The table lists the net spin moments per atom of 9 crystals of four elements, calculated with AM05 in SIESTA. Structure relaxation was done separately, with PBEsol, before these calculations. The mean atomic mass follows directly from the composition and is not a calculated quantity.

| crystal | net moment per atom (μB) | mean atomic mass (u) |
|---|---|---|
| MgAl4CoO8 (F-43m) | 0.214 | 22.8 |
| MgCr4CoO8 (F-43m) | 1.057 | 29.9 |
| BaSrMn2F12 (R-3m) | 0.375 | 35.2 |
| Ru2SnPb3O9 (P4/mmm) | 0.220 | 72.4 |
| MnCoNi5Pt (Immm) | 1.070 | 75.3 |
| Zr2HfTiSe8 (Pmm2) | 0.044 | 86.7 |
| Ba2Mn2Sb2O (P6_3/mmc) | 1.365 | 92.0 |
| MgHfFe2Re2 (Pm) | 0.285 | 114.5 |
| InCoAgAu (I-4m2) | 0.000 | 119.6 |

Net spin moment per atom and mean atomic mass show no consistent trend with respect to each other here. The mean net spin moment per atom is 0.937 μB for the 3 crystals that contain manganese and 0.303 μB for all others. A similar net spin moment per atom does not imply a similar mean atomic mass: MgCr4CoO8 has 1.057 μB and 29.9 u, MnCoNi5Pt has 1.070 μB and 75.3 u. Of all entries, the net spin moment per atom is largest for Ba2Mn2Sb2O, at 1.365 μB, and smallest for InCoAgAu, at 0.000 μB.